The table below lists the lattice parameter a, lattice parameter b, shear modulus and bulk modulus of 7 crystals of space group P-1 that contain nitrogen, all calculated with PET-OMat-S in UPET 0.3.1.

| crystal | a (Å) | b (Å) | shear modulus (GPa) | bulk modulus (GPa) |
|---|---|---|---|---|
| YAl10InN12 | 5.941 | 6.689 | 152.4 | 221.57 |
| Sc6Al4GaInN12 | 6.234 | 6.891 | 122.0 | 204.27 |
| Sc6Al3GaIn2N12 | 6.225 | 6.319 | 114.0 | 200.81 |
| Sc6Al3Ga2InN12 | 6.176 | 6.265 | 113.5 | 200.71 |
| Sc2AlGaN4 | 5.337 | 6.169 | 130.1 | 199.06 |
| Rb3AgAu2C6N6 | 8.048 | 8.055 | 3.3 | 10.41 |
| Rb3Ag2AuC6N6 | 8.025 | 8.029 | 3.6 | 10.35 |

A quick scan shows that the lattice parameter a ranges from 5.337 Å for Sc2AlGaN4 up to 8.048 Å for Rb3AgAu2C6N6. One trend stands out: when the lattice parameter b is larger, the lattice parameter a is in most cases larger too. Exceptions do occur, such as YAl10InN12 compared with Sc6Al3GaIn2N12. With 6.689 Å against 6.319 Å, YAl10InN12 has the larger lattice parameter b, but its lattice parameter a (5.941 Å) is smaller than that of Sc6Al3GaIn2N12 (6.225 Å).